Below are 21 crystals with the wurtzite structure. The columns give their minimum direct gaps. These values come from PBE calculations in GPAW. Before these calculations, the structures had been relaxed with PBEsol. The mean atomic mass does not come from the calculations. The formula fixes it.

| crystal | minimum direct gap (eV) | mean atomic mass (u) |
|---|---|---|
| InP | 0.75 | 72.90 |
| BeTe | 2.97 | 68.31 |
| SiGe | 0.54 | 50.36 |
| SiSn | 0.19 | 73.40 |
| AlN | 4.20 | 20.49 |
| CdTe | 0.82 | 120.00 |
| ZnTe | 1.40 | 96.49 |
| AlAs | 1.79 | 50.95 |
| CuBr | 0.29 | 71.72 |
| LiI | 4.47 | 66.92 |
| ZnS | 2.29 | 48.72 |
| ZnSe | 1.42 | 72.18 |
| MgTe | 2.37 | 75.95 |
| GaSb | 0.15 | 95.74 |
| AlP | 2.41 | 28.98 |
| BeSe | 4.29 | 43.99 |
| BeS | 5.49 | 20.54 |
| BeO | 7.56 | 12.51 |
| SnS | 0.74 | 75.38 |
| BP | 2.82 | 20.89 |
| LiBr | 5.01 | 43.42 |

The largest minimum direct gap belongs to BeO, with 7.56 eV. The smallest belongs to GaSb, with 0.15 eV. Crystals with a higher mean atomic mass mostly have a smaller minimum direct gap. This is a tendency, not a strict rule. Compare MgTe with SiGe. The mean atomic mass is higher for MgTe, at 75.95 u against 50.36 u. The minimum direct gap of MgTe, 2.37 eV, is nevertheless larger than that of SiGe, 0.54 eV. Another exception follows from CdTe and SiSn. For CdTe, the mean atomic mass is 120.00 u. For SiSn, it is 73.40 u. So CdTe has the higher mean atomic mass. The minimum direct gap of CdTe, however, is larger: 0.82 eV against 0.19 eV.